The mean nearest-neighbour distance and surface energy of films that contain copper

The table below lists the mean nearest-neighbour distance and surface energy of 8 films that contain copper. All values were calculated with PET-MAD-S 1.6 in UPET.

```
crystal         crystal structure   film  mean nearest-neighbour distance (Å)  surface energy (J/m²)
CuF2(010)                  P2_1/c  7.0 Å                                 1.86                  0.829
SrCuO2(001)                  Cmcm  7.8 Å                                 2.02                  0.987
CuScO2(11-20)            P6_3/mmc  6.5 Å                                 1.86                  1.205
Al2Cu(100)                   C2/m  8.0 Å                                 2.54                  1.256
Al4CuPt(11-20)               R-3m  4.1 Å                                 2.43                  1.452
CuIr2(101)                 I4/mcm  7.1 Å                                 2.51                  1.457
Al3Cu2(10-10)               P-3m1  7.2 Å                                 2.45                  1.643
ThCu2Si2(100)              I4/mmm  6.1 Å                                 2.51                  1.699
```

As a rule, a larger mean nearest-neighbour distance goes with a higher surface energy, though the rule need not hold for every pair. Al2Cu(100) and Al3Cu2(10-10) form an exception. The mean nearest-neighbour distance of Al2Cu(100) (2.54 Å) is larger than that of Al3Cu2(10-10) (2.45 Å). Even so, the surface energy of Al2Cu(100) (1.256 J/m²) is lower than that of Al3Cu2(10-10) (1.643 J/m²).